## Work function and density of states near the Fermi level for films that contain tantalum, as calculated

For 6 films that contain tantalum, the table gives the work function and density of states near the Fermi level. These are calculated values, obtained with PBEsol in GPAW 26.7.0. The crystal structures used here had been relaxed beforehand with r2SCAN.

| crystal | crystal structure | film | work function (eV) | DOS within 0.2 eV of the Fermi level (states/eV per atom) |
|---|---|---|---|---|
| Zr2TaC3(10-10) | P-3m1 | 11.2 Å | 3.633 | 0.40 |
| TiTa2C3(001) | Immm | 18.7 Å | 4.122 | 0.33 |
| TiTaSi4(110) | F222 | 8.3 Å | 4.248 | 0.56 |
| TaNbAsP(010) | Imm2 | 6.8 Å | 4.791 | 0.56 |
| TaW2Si6(100) | C2/m | 15.8 Å | 4.308 | 0.43 |
| Ta3NbC4(010) | C2/m | 6.3 Å | 4.270 | 0.41 |

Of all the crystals in the table, TaNbAsP(010) has the largest work function, 4.791 eV, and Zr2TaC3(10-10) the smallest, 3.633 eV. If we compare two crystals, the one with the larger work function will in most cases also have the higher density of states near the Fermi level. One exception: TaW2Si6(100) has a larger work function than TiTaSi4(110) (4.308 eV against 4.248 eV), while its density of states near the Fermi level is lower (0.43 states/eV per atom against 0.56 states/eV per atom). The work function hardly differs between TiTaSi4(110) (4.248 eV) and Ta3NbC4(010) (4.270 eV). Their densities of states near the Fermi level, however, are quite different, 0.56 states/eV per atom against 0.41 states/eV per atom.